We calculated density and Young's modulus for 13 crystals that contain oxygen with MACE-MPA-0, running MACE. The values follow.

| crystal | structure | density (g/cm³) | Young's modulus (GPa) |
|---|---|---|---|
| CaAg2O2 | C2/c | 5.1 | 30 |
| GaSbO4 | P3_121 | 4.4 | 32 |
| Ca2ZnCdO4 | P-42m | 4.1 | 59 |
| GaIn3Cu4O8 | P-3m1 | 6.1 | 96 |
| TaNbBi2O8 | P2 | 8.2 | 115 |
| SrCaRu2O6 | Fm-3m | 5.7 | 142 |
| Ga2InBiO6 | P-3m1 | 7.2 | 159 |
| Ti2CoNiO6 | R3 | 4.9 | 191 |
| La2ScGaO6 | P2_1/c | 6.3 | 193 |
| AlGa4In3O12 | R3 | 6.4 | 197 |
| CrInO3 | Pna2_1 | 6.4 | 205 |
| SrCaTi2O6 | Fm-3m | 4.4 | 265 |
| TiSi2GeO8 | Pm | 4.6 | 381 |

No clear link between density and Young's modulus appears here.